For 11 crystals of space group Pmn2_1, lattice parameter c and bulk modulus were calculated with r2SCAN using VASP 6.6.1 and are tabulated below.

\begin{tabular}{lrr}
\hline
crystal & c (Å) & bulk modulus (GPa) \\
\hline
Cd2SeS & 6.00 & 56.34 \\
HgCdSe2 & 6.16 & 50.82 \\
AlGaPN & 5.69 & 120.25 \\
RuAsP & 5.27 & 180.43 \\
RuSbAs & 5.70 & 143.00 \\
Ag3PSe4 & 6.67 & 42.53 \\
ScInN2 & 4.94 & 143.27 \\
GaBPN & 5.29 & 174.89 \\
Cd2TeS & 6.16 & 48.79 \\
GaAlAs2 & 5.67 & 74.70 \\
In2SbAs & 6.32 & 49.42 \\
\hline
\end{tabular}

Of all entries, RuAsP has the highest bulk modulus and Ag3PSe4 the lowest bulk modulus, at 180.43 GPa and 42.53 GPa. A higher bulk modulus tends to go with a smaller lattice parameter c, with some exceptions.

The trend does not hold for RuSbAs and GaAlAs2. RuSbAs has the higher bulk modulus, 143.00 GPa against 74.70 GPa, but its lattice parameter c is larger, 5.70 Å against 5.67 Å. Averaged over the 3 crystals that contain selenium, the bulk modulus is 49.90 GPa. Over the others it is 116.84 GPa.